Films with (11-20) faces compared by mean nearest-neighbour distance, minimum direct gap and surface energy

For 11 films with (11-20) faces, the mean nearest-neighbour distance, minimum direct gap and surface energy were calculated with PBEsol, using VASP 6.6.1. The results are collected in the table that follows.

| crystal | crystal structure | film | mean nearest-neighbour distance (Å) | minimum direct gap (eV) | surface energy (J/m²) |
|---|---|---|---|---|---|
| SnPb4Se3S2(11-20) | R-3m | 6.4 Å | 2.75 | 0.22 | 0.553 |
| AlIn2Sb2N(11-20) | P3m1 | 8.3 Å | 2.35 | 0.34 | 0.204 |
| GaInSbN(11-20) | P3m1 | 7.8 Å | 2.13 | 0.35 | 0.222 |
| Al3AsPN(11-20) | P3m1 | 5.5 Å | 2.11 | 0.64 | 0.651 |
| ZnHg4Te5(11-20) | R3m | 9.1 Å | 2.72 | 0.78 | 0.175 |
| In3As2N(11-20) | P3m1 | 4.0 Å | 2.33 | 1.48 | 0.323 |
| AlGa4Sb2As3(11-20) | R3m | 4.1 Å | 2.47 | 1.53 | 0.487 |
| AlGaAsP(11-20) | P3m1 | 7.9 Å | 2.36 | 1.59 | 0.727 |
| Cd5SeS4(11-20) | R3m | 8.3 Å | 2.49 | 1.59 | 0.389 |
| ZnCdSeS(11-20) | R3m | 8.1 Å | 2.36 | 1.76 | 0.397 |
| ZnS(11-20) | wurtzite | 11.3 Å | 2.28 | 2.55 | 0.474 |

The highest surface energy in the table belongs to AlGaAsP(11-20) (0.727 J/m²), the lowest to ZnHg4Te5(11-20) (0.175 J/m²). Within this set, surface energy and minimum direct gap vary without an evident link. A mean surface energy of 0.250 J/m² is found for the 3 entries that contain indium, compared with 0.482 J/m² for the rest.